### Substitution energy and distance to the site's neighbours of point defects in crystals that contain sulfur

Below are substitution energy and distance to the site's neighbours of 10 point defects in crystals that contain sulfur. All values were calculated in UPET with PET-OMat-S.

| crystal | crystal structure | defect | substitution energy (eV) | mean distance to neighbours (Å) |
|---|---|---|---|---|
| BaS | rock salt | P-doped, cell of 32 atoms | 2.94 | 3.21 |
| Zn3SeS2 | P3m1 | As-doped, cell of 24 atoms | 1.84 | 2.40 |
| Rb2TeS | P3 | Bi-doped, cell of 36 atoms | 1.73 | 2.54 |
| ZnS | P6_3mc | Ga-doped, cell of 32 atoms | 1.05 | 2.35 |
| MgCd5S6 | P3m1 | Te-doped, cell of 36 atoms | 0.65 | 2.80 |
| AlInHgSe2S2 | C2 | Ag-doped, cell of 35 atoms | 0.56 | 2.63 |
| Sn2Pb3S5 | C2/m | Se-doped, cell of 30 atoms | 0.00 | 3.04 |
| In2FeS4 | spinel | Br-doped, cell of 28 atoms | -0.20 | 2.52 |
| CaSO4 | Cmcm | Y-doped, cell of 48 atoms | -0.38 | 2.41 |
| ZnHgS2 | P3m1 | Cl-doped, cell of 36 atoms | -0.67 | 2.82 |

These entries show no clear dependence of the distance to the site's neighbours on the substitution energy. The substitution energy is highest for P-doped BaS (2.94 eV) and lowest for Cl-doped ZnHgS2 (-0.67 eV).

The energies given are for neutral defects, taking the pure elements as the source and sink of atoms.